Point defects in crystals that contain tellurium compared by outward shift of the neighbours, defect formation energy and maximum shift of a host atom

For 7 point defects in crystals that contain tellurium, the outward shift of the neighbours, defect formation energy and maximum shift of a host atom below were computed with SevenNet-0+D3(BJ) using SevenNet 0.13.0.

```
crystal	crystal structure	defect	mean outward shift of neighbours (Å)	defect formation energy (eV)	max. shift of a host atom (Å)
W4Te3S5	Pm	S-on-W antisite (site 2 of 4), cell of 24 atoms	0.1	4.24	0.260
Bi2Sb2Te3Se3	Pm	Se vacancy (next to 2 Bi and 4 Sb), cell of 29 atoms	0.0	1.43	0.116
Cd3Hg3TeSe5	P3m1	Se vacancy (site 5 of 5), cell of 35 atoms	-0.2	1.41	1.823
ZnCdTe2	P-4m2	Zn vacancy, cell of 31 atoms	-0.3	1.32	0.294
Bi3Te2S	P-3m1	S-on-Bi antisite (next to 3 S), cell of 36 atoms	-0.2	1.24	0.423
BiSb3Te4Se2	R3m	Bi-on-Se antisite (6-fold site), cell of 30 atoms	0.1	0.94	0.099
Al8Te4SeS3	–	Al vacancy (site 3 of 4), sheet, cell of 31 atoms	-0.4	0.25	1.751
```

Where the maximum shift of a host atom is larger, the outward shift of the neighbours tends to be smaller. Compare the Se vacancy in Cd3Hg3TeSe5 and the Zn vacancy in ZnCdTe2: the maximum shift of a host atom is 1.823 Å against 0.294 Å, so larger for the Se vacancy in Cd3Hg3TeSe5, but the outward shift of the neighbours of the Se vacancy in Cd3Hg3TeSe5, -0.2 Å, is larger than the -0.3 Å of the Zn vacancy in ZnCdTe2. The largest maximum shift of a host atom belongs to the Se vacancy in Cd3Hg3TeSe5 (1.823 Å), the smallest to the Bi-on-Se antisite in BiSb3Te4Se2 (0.099 Å).

Defect energies are for neutral defects, with atoms exchanged with the pure elements.